# Calculated work function and density of states near the Fermi level across films with (100) faces that contain carbon

The table below lists the work function and density of states near the Fermi level of 6 films with (100) faces that contain carbon, all calculated with LDA in CP2K 2026.2. Structure relaxation was done separately, with r2SCAN, ahead of the calculations reported here.

| crystal | crystal structure | film | work function (eV) | DOS within 0.2 eV of the Fermi level (states/eV per atom) |
|---|---|---|---|---|
| Sc3CoC4(100) | Immm | 3.4 Å | 2.94 | 0.934 |
| TiMoC(100) | I-4m2 | 6.3 Å | 4.28 | 0.786 |
| Mo2SiC(100) | Pmn2_1 | 4.5 Å | 4.62 | 0.632 |
| YNi2B2C(100) | I4/mmm | 3.5 Å | 4.49 | 0.563 |
| Ti3CN2(100) | C2/m | 13.5 Å | 3.88 | 0.356 |
| YC2(100) | I4/mmm | 7.2 Å | 3.68 | 0.355 |

In this table, work function and density of states near the Fermi level show no clear relation to each other.